Table of volume per atom and density, calculated with PBE in VASP 6.6.1, covering 8 crystals that contain molybdenum. The mean atomic mass needs no calculation beyond the formula.

```
crystal,structure,mean atomic mass (u),volume per atom (Å³),density (g/cm³)
TaMo2B3,P-3m1,68,11.4,9.8
CuMo2,P6/mmm,85,15.0,9.4
NbMo2Te6,R-3,117,29.3,6.6
MoBr3,Cu3Au type,84,22.2,6.3
Mo3Si4,P6/mmm,57,15.2,6.2
Cr3MoSb,Pm-3m,75,20.8,6.0
MoSi3,Pm-3n,45,14.0,5.3
MoH3,P-1,25,8.8,4.7
```

The volume per atom broadly follows the mean atomic mass: a higher mean atomic mass usually comes with a larger volume per atom. The trend fails for CuMo2 and Cr3MoSb. Although the mean atomic mass of CuMo2 is higher (85 u, against 75 u), its volume per atom is smaller, at 15.0 Å³ against 20.8 Å³. NbMo2Te6 has the largest volume per atom, at 29.3 Å³. MoH3 has the smallest, at 8.8 Å³.